Ran 7 crystals of space group R32 that contain molybdenum in UPET with PET-MAD-S 1.6. The table lists the resulting formation energy and mean nearest-neighbour distance.

```json
[
  {"crystal": "VMo2N3", "formation energy (eV/atom)": -0.782, "mean nearest-neighbour distance (Å)": 2.132},
  {"crystal": "Zr3Mo3Bi2", "formation energy (eV/atom)": -0.011, "mean nearest-neighbour distance (Å)": 2.766},
  {"crystal": "Ru11Mo", "formation energy (eV/atom)": -0.016, "mean nearest-neighbour distance (Å)": 2.639},
  {"crystal": "W2MoC3", "formation energy (eV/atom)": -0.207, "mean nearest-neighbour distance (Å)": 2.201},
  {"crystal": "TaMo2N3", "formation energy (eV/atom)": -0.733, "mean nearest-neighbour distance (Å)": 2.196},
  {"crystal": "WMo2C3", "formation energy (eV/atom)": -0.194, "mean nearest-neighbour distance (Å)": 2.197},
  {"crystal": "Mo3AsP2", "formation energy (eV/atom)": -0.545, "mean nearest-neighbour distance (Å)": 2.477}
]
```

For mean nearest-neighbour distance, Zr3Mo3Bi2 is at the top with 2.766 Å and VMo2N3 at the bottom with 2.132 Å. Most crystals here follow one pattern. The higher the formation energy, the larger the mean nearest-neighbour distance. A few break it. One case that does not fit: WMo2C3 against Mo3AsP2. The formation energy of WMo2C3 is higher (-0.194 eV/atom against -0.545 eV/atom). Its mean nearest-neighbour distance is smaller (2.197 Å against 2.477 Å).